# Maximum gap near the Fermi level and maximum atomic spin moment for point defects in crystals that contain sulfur

Below you will find 9 point defects in crystals that contain sulfur. Their maximum gap near the Fermi level and maximum atomic spin moment were computed with HSE06 in VASP. The crystal structures had been relaxed with PBE before these calculations.

\begin{tabular}{lrrrr}
\hline
crystal & crystal structure & defect & max. gap near the Fermi level (eV) & max. spin moment of an atom (μB) \\
\hline
Cd2HgSeS2 & P3m1 & Mn-doped, cell of 24 atoms & 0.9 & 4.476 \\
MoS2 & – & Nb-doped, sheet, cell of 36 atoms & 1.5 & 0.099 \\
Zn2SeS & P3m1 & As-doped, +1\% biaxial strain in the (0001) plane, cell of 36 atoms & 1.9 & 0.219 \\
Zn2CdS3 & P3m1 & 3.7\% As & 1.6 & 0.269 \\
AgBiP2S6 & – & Pb-doped, sheet, cell of 30 atoms & 1.4 & 0.057 \\
Pt4SeS7 & – & Br-doped, sheet, cell of 36 atoms & 1.7 & 0.146 \\
Ba3SrS4 & Pm-3m & Sr vacancy, cell of 31 atoms & 3.0 & 0.104 \\
GaInSeS & – & Zn-doped, sheet, cell of 36 atoms & 1.2 & 0.203 \\
LiHS & Pcca & H vacancy (site 2 of 2), cell of 47 atoms & 3.1 & 0.510 \\
\hline
\end{tabular}

Among these crystals, the H vacancy in LiHS has the largest maximum gap near the Fermi level (3.1 eV) and Mn-doped Cd2HgSeS2 the smallest (0.9 eV). Sorting by maximum gap near the Fermi level does not bring any clear order into maximum atomic spin moment for this set. Crystals that contain selenium (4 of them) have a mean maximum gap near the Fermi level of 1.4 eV, whereas the other crystals average 2.1 eV.